For this sheet I ran SevenNet-l3i5 calculations in SevenNet on 13 point defects in crystals that contain zirconium. The table gives the resulting maximum shift of a host atom, defect formation energy and outward shift of the neighbours.

\begin{tabular}{lrrrrr}
\hline
crystal & crystal structure & defect & max. shift of a host atom (Å) & defect formation energy (eV) & mean outward shift of neighbours (Å) \\
\hline
Zr2SiC & Pmc2\_1 & C-on-Si antisite, cell of 32 atoms & 0.45 & 0.51 & 0.32 \\
ZrHf3O8 & P2/m & Zr-on-Hf antisite (site 1 of 2), cell of 24 atoms & 0.03 & 0.74 & 0.02 \\
ZrTiH2 & Pmmm & H vacancy, cell of 31 atoms & 0.10 & 1.10 & -0.05 \\
ZrHfCN & R3m & C-on-N antisite, cell of 28 atoms & 0.02 & 1.78 & -0.01 \\
ZrTiN2 & Pmmn & N vacancy (next to 4 Ti and 2 Zr), cell of 31 atoms & 0.04 & 2.83 & 0.01 \\
ZrHf3N4 & I4/mmm & N vacancy (next to 4 Hf and 2 Zr), cell of 31 atoms & 0.04 & 3.11 & -0.01 \\
ZrV2 & cubic Laves & Zr vacancy, cell of 23 atoms & 0.16 & 3.15 & 0.08 \\
Zr2Ti2CN3 & R3m & N vacancy (site 2 of 3), cell of 31 atoms & 0.08 & 3.21 & 0.03 \\
Sc3ZrN4 & Pm-3m & Zr vacancy, cell of 31 atoms & 0.12 & 4.72 & 0.12 \\
ZrO2 & Pca2\_1 & Zr vacancy, cell of 23 atoms & 0.80 & 5.26 & 0.26 \\
ZrHfTi2O8 & Pmm2 & O vacancy (site 5 of 8), cell of 23 atoms & 0.14 & 6.14 & 0.07 \\
ZrSO & P4/nmm & Zr vacancy, cell of 23 atoms & 0.22 & 8.68 & 0.22 \\
ZrTi3O8 & Cmmm & Ti vacancy (site 2 of 2), cell of 23 atoms & 0.15 & 14.36 & 0.13 \\
\hline
\end{tabular}

Crystals with a larger maximum shift of a host atom mostly have a larger outward shift of the neighbours as well. One counterexample is the H vacancy in ZrTiH2 compared with the Zr-on-Hf antisite in ZrHf3O8. Its maximum shift of a host atom is larger (0.10 Å versus 0.03 Å), while its outward shift of the neighbours is smaller (−0.05 Å versus 0.02 Å). Averaged over the 5 crystals that contain nitrogen, the maximum shift of a host atom is 0.06 Å. The remaining crystals average 0.26 Å.

All defects here are neutral. Their energies refer to atoms exchanged with the pure elements.